For 10 germanium-doped crystals, the gap between filled and empty levels and maximum atomic spin moment were calculated with PBE in GPAW. The results are listed in the table below.

```json
[
  {"crystal": "BP", "crystal structure": "–", "defect": "Ge-doped, sheet, cell of 32 atoms", "gap between filled and empty levels (eV)": 0.05, "max. spin moment of an atom (μB)": 0.06},
  {"crystal": "Mg2PBr", "crystal structure": "R3m", "defect": "Ge-doped, cell of 28 atoms", "gap between filled and empty levels (eV)": 0.00, "max. spin moment of an atom (μB)": 0.11},
  {"crystal": "ZnAl2Se4", "crystal structure": "I-4", "defect": "Ge-doped, cell of 35 atoms", "gap between filled and empty levels (eV)": 0.09, "max. spin moment of an atom (μB)": 0.12},
  {"crystal": "GaIn3Se2S2", "crystal structure": "Pm", "defect": "Ge-doped, cell of 32 atoms", "gap between filled and empty levels (eV)": 0.04, "max. spin moment of an atom (μB)": 0.13},
  {"crystal": "In2CS", "crystal structure": "R3m", "defect": "Ge-doped, cell of 28 atoms", "gap between filled and empty levels (eV)": 0.00, "max. spin moment of an atom (μB)": 0.13},
  {"crystal": "BN", "crystal structure": "–", "defect": "Ge-doped, sheet, cell of 32 atoms", "gap between filled and empty levels (eV)": 0.90, "max. spin moment of an atom (μB)": 0.18},
  {"crystal": "V3Sb3N8", "crystal structure": "R3", "defect": "Ge-doped, cell of 28 atoms", "gap between filled and empty levels (eV)": 0.00, "max. spin moment of an atom (μB)": 0.18},
  {"crystal": "BaTiAl2O6", "crystal structure": "R-3", "defect": "Ge-doped, cell of 40 atoms", "gap between filled and empty levels (eV)": 0.08, "max. spin moment of an atom (μB)": 0.24},
  {"crystal": "MnBi2Te2Se2", "crystal structure": "–", "defect": "Ge-doped, sheet, cell of 28 atoms", "gap between filled and empty levels (eV)": 0.00, "max. spin moment of an atom (μB)": 4.02},
  {"crystal": "CaMn2O4", "crystal structure": "Fddd", "defect": "Ge-doped, cell of 28 atoms", "gap between filled and empty levels (eV)": 0.51, "max. spin moment of an atom (μB)": 4.25}
]
```

Here the gap between filled and empty levels and the maximum atomic spin moment do not vary together in any recognizable way.